**Crystals of space group I-4m2 that contain phosphorus, calculated band gaps**

This page collects calculated band gaps for 17 crystals of space group I-4m2 that contain phosphorus. The calculations were carried out in VASP at the HSE06 level. Prior to these calculations, the structures were relaxed with PBEsol. Mean atomic masses are taken from the formulas and are not results of the calculations.

```
crystal     band gap (eV)  mean atomic mass (u)
Ga2InBi2P             0.0                 117.2
AlSb2P3               0.0                  60.6
In3P2N                0.3                  70.1
In2BAs2P              0.7                  70.2
AlIn2Sb2P             1.0                  88.5
In5As2P3              1.0                  81.7
Al8Sb4AsP3            1.3                  54.4
Al8Sb4As3P            1.4                  59.9
Ga3As2P               1.8                  65.0
Al5As3P2              2.1                  42.2
Al5As4P               2.1                  46.6
Al5As2P3              2.1                  37.8
Ga4InP5               2.2                  54.9
AlIn2P3               2.2                  58.3
Al2GaAsP2             2.2                  43.4
Sc2AsPO8              6.2                  27.0
LaYP2O8               7.6                  34.8
```

In general, the band gap is smaller where the mean atomic mass is higher. AlIn2Sb2P and AlSb2P3 go against this. Although the mean atomic mass of AlIn2Sb2P (88.5 u) is higher than that of AlSb2P3 (60.6 u), a larger band gap is obtained for AlIn2Sb2P: 1.0 eV against 0.0 eV. Likewise, Ga4InP5 is found to have a higher mean atomic mass than Al5As3P2 (54.9 u and 42.2 u, respectively), yet a band gap that is larger (2.2 eV and 2.1 eV).